### Computed density of states near the Fermi level, density and volume per atom for crystals of two elements

The values in this table come from AM05 calculations in SIESTA 5.4.2 and cover the density of states near the Fermi level, density and volume per atom of 13 crystals of two elements.

| crystal | DOS within 0.2 eV of the Fermi level (states/eV per atom) | density (g/cm³) | volume per atom (Å³) |
|---|---|---|---|
| TaAg3 (Cu3Au type) | 1.783 | 12.252 | 17.1 |
| ZrCo2 (cubic Laves) | 1.241 | 8.806 | 13.1 |
| Ni2W3 (Immm) | 0.709 | 16.326 | 13.6 |
| LiAg (CsCl type) | 0.292 | 6.276 | 15.2 |
| CoAs (NiAs type) | 0.665 | 8.318 | 13.4 |
| TiNi (WC type) | 1.353 | 6.749 | 13.1 |
| YH3 (Fm-3m) | 0.097 | 4.582 | 8.3 |
| FePt (CsCl type) | 1.497 | 15.218 | 13.7 |
| Ba3N (P6_3/mcm) | 0.593 | 4.393 | 40.3 |
| NaGa4 (I4/mmm) | 0.203 | 5.062 | 19.8 |
| LaCu5 (P6/mmm) | 0.638 | 8.432 | 15.0 |
| LiTl (Fd-3m) | 0.353 | 7.950 | 22.1 |
| HfSi2 (Fddd) | 0.300 | 8.313 | 15.6 |

Of all entries, Ni2W3 reaches the highest density (16.326 g/cm³), while Ba3N shows the lowest (4.393 g/cm³). Ranking the crystals by density of states near the Fermi level and by density gives broadly similar orders, with a higher density of states near the Fermi level usually meaning a higher density. Counter to this tendency, the density of TiNi (6.749 g/cm³) is lower than that of LaCu5 (8.432 g/cm³), even though the density of states near the Fermi level of TiNi is higher (1.353 states/eV per atom vs 0.638 states/eV per atom). Likewise, Ba3N reaches a higher density of states near the Fermi level than LiAg, 0.593 states/eV per atom compared with 0.292 states/eV per atom, while its density is lower, with 4.393 g/cm³ for Ba3N and 6.276 g/cm³ for LiAg.